# Computed formation energy and density of states near the Fermi level for crystals that contain calcium

For 6 crystals that contain calcium, the formation energy and density of states near the Fermi level were calculated with PBEsol in SIESTA. The results are given in the following table.

| crystal | structure | formation energy (eV/atom) | DOS within 0.2 eV of the Fermi level (states/eV per atom) |
|---|---|---|---|
| CaPd | CsCl type | -0.645 | 0.39 |
| CaAu3 | I4/mmm | -0.525 | 0.35 |
| CaZrNi6B | P4mm | -0.326 | 0.41 |
| CaAg3 | I4/mmm | -0.184 | 0.39 |
| CaLi2 | I4/mmm | -0.002 | 0.77 |
| SrCa | CsCl type | 0.001 | 1.28 |

The formation energy ranges from -0.645 eV/atom for CaPd to 0.001 eV/atom for SrCa. In general, crystals with a higher density of states near the Fermi level also have a higher formation energy, although the relation is not strict. One exception is CaPd, compared with CaAu3. Although the density of states near the Fermi level of CaPd is higher (0.39 states/eV per atom against 0.35 states/eV per atom), its formation energy (-0.645 eV/atom) is lower than that of CaAu3 (-0.525 eV/atom).